Computed change in volume per atom and distance to the site's neighbours in a set of lead-doped crystals that contain phosphorus

The table below lists change in volume per atom and distance to the site's neighbours for 17 lead-doped crystals that contain phosphorus, calculated with PET-OMat-S in UPET.

```
crystal	crystal structure	defect	change in volume (%)	mean distance to neighbours (Å)
ScPO4	I-4	Pb-doped, cell of 24 atoms	-6.60	2.26
GaInP2	R3m	Pb-doped, cell of 28 atoms	1.04	2.63
ZnSnP2	I-42d	Pb-doped, cell of 40 atoms	0.57	2.63
Al4Ga3AsP6	R3m	Pb-doped, cell of 42 atoms	1.68	2.64
AlGa4InP6	R3	Pb-doped, cell of 24 atoms	3.33	2.65
AlIn4P5	R3m	Pb-doped, cell of 30 atoms	1.15	2.66
Al5GaAs3P3	P3m1	Pb-doped, cell of 48 atoms	1.44	2.68
GaIn3P4	Amm2	Pb-doped, −0.75% biaxial strain in the (001) plane, cell of 32 atoms	1.54	2.68
GaIn2P3	P3m1	Pb-doped, cell of 36 atoms	2.24	2.72
AlGaIn2As2P2	Fmm2	Pb-doped, cell of 32 atoms	2.54	2.72
In2AsP	Cm	Pb-doped, cell of 24 atoms	1.55	2.73
AlInAsP	Pmm2	Pb-doped, cell of 32 atoms	2.51	2.74
Al2In3P5	R3m	Pb-doped, cell of 30 atoms	2.73	2.75
Hf3Ru3As2P	P-6	Pb-doped, cell of 27 atoms	2.70	2.78
Al2SbP	Pmm2	Pb-doped, cell of 24 atoms	3.36	2.79
MgCuP	Pnma	Pb-doped, cell of 24 atoms	9.37	2.79
SnSbPS6	R3	Pb-doped, cell of 36 atoms	2.04	2.91
```

A larger change in volume per atom mostly goes together with a larger distance to the site's neighbours in this table. Against the tendency, Pb-doped AlGa4InP6 shows a larger change in volume per atom than Pb-doped In2AsP (3.33 % against 1.55 %) together with a smaller distance to the site's neighbours (2.65 Å against 2.73 Å). The largest distance to the site's neighbours in the table is that of Pb-doped SnSbPS6, at 2.91 Å, and the smallest is that of Pb-doped ScPO4, at 2.26 Å.